Density, transverse speed of sound and elastic constant C12 in crystals of space group R-3m, computed values

For 11 crystals of space group R-3m, density, transverse speed of sound and elastic constant C12 were computed using PET-OMat-S in UPET, and the results are collected below.

```
crystal   density (g/cm³)  transverse speed of sound (km/s)  C12 (GPa)
AlCuO2               4.99                               3.9       70.8
Ti4VC5               5.05                               5.8      137.2
MgGeN2               5.34                               5.1      110.5
Mn2TeS               5.86                               2.4       32.2
HfNiSi4              6.17                               3.2      106.4
CuPTe2               6.61                               2.1       49.6
CuPdO2               7.33                               2.3      111.9
HfNbSi2              7.51                               2.3       87.8
Co2Ni2Pd             9.55                               3.0      126.1
Lu2BiSb              9.63                               1.7       30.9
Ta2SiC              11.86                               1.6      141.5
```

The density ranges from 4.99 g/cm³ for AlCuO2 to 11.86 g/cm³ for Ta2SiC. In general, the transverse speed of sound falls as the density rises, with a few departures. Compare Co2Ni2Pd with CuPTe2. The density of Co2Ni2Pd is 9.55 g/cm³, that of CuPTe2 6.61 g/cm³, and yet the transverse speed of sound of Co2Ni2Pd (3.0 km/s) is higher than that of CuPTe2 (2.1 km/s). The density hardly separates AlCuO2 (4.99 g/cm³) from Ti4VC5 (5.05 g/cm³), yet the transverse speed of sound does: 3.9 km/s against 5.8 km/s.